**Results for crystals with the rutile structure: lattice parameter c, density and mean nearest-neighbour distance**

The lattice parameter c, density and mean nearest-neighbour distance reported here for 8 crystals with the rutile structure are calculated values. They were obtained with SIESTA, using PBEsol+U. Mean atomic masses were obtained from the chemical formulas rather than from the calculations.

```
crystal  mean atomic mass (u)  c (Å)  density (g/cm³)  mean nearest-neighbour distance (Å)
HfO2                       70  3.207            9.418                               2.0776
SnO2                       50  3.265            6.637                               2.0884
ZrO2                       41  3.252            5.353                               2.0974
GeO2                       35  2.924            5.984                               1.9025
NiF2                       32  3.082            4.802                               1.9997
MnF2                       31  3.329            3.873                               2.1144
TiO2                       27  2.986            4.196                               1.9602
SiO2                       20  2.699            4.211                               1.7737
```

The mean nearest-neighbour distance ranges from 1.7737 Å for SiO2 to 2.1144 Å for MnF2. Where the lattice parameter c is larger, the mean nearest-neighbour distance is mostly larger too. This trend is not followed by SnO2 and ZrO2. For SnO2, the lattice parameter c is 3.265 Å and the mean nearest-neighbour distance is 2.0884 Å, while for ZrO2 they are 3.252 Å and 2.0974 Å. Thus the lattice parameter c of SnO2 is larger, but its mean nearest-neighbour distance is smaller. The mean nearest-neighbour distance varies non-monotonically down the group in the series TiO2 1.9602 Å, ZrO2 2.0974 Å, HfO2 2.0776 Å.